### Results for crystals that contain cadmium: density, mean nearest-neighbour distance and effective electron mass

For 9 crystals that contain cadmium, the table gives the density, mean nearest-neighbour distance and effective electron mass as we calculate them with LDA, using CP2K.

```
crystal,structure,density (g/cm³),mean nearest-neighbour distance (Å),electron mass (mₑ)
MgZn4CdS6,R3m,4.05,2.32,0.163
Cs2CdCl2F2,P4/mmm,4.32,2.58,0.430
Cd3Br4F2,I4/mmm,4.43,2.40,0.245
La2CdS4,spinel,4.45,2.66,0.204
ZnCd7S8,P3m1,4.86,2.47,0.109
Zn3Cd3SeS5,P3m1,4.87,2.36,0.116
MgCdHgS3,P3m1,5.03,2.48,0.083
CdPbI4,P3m1,6.27,3.07,0.446
ZnCd2F6,Immm,6.33,2.19,0.365
```

The density does not follow the effective electron mass in any clear way in this set.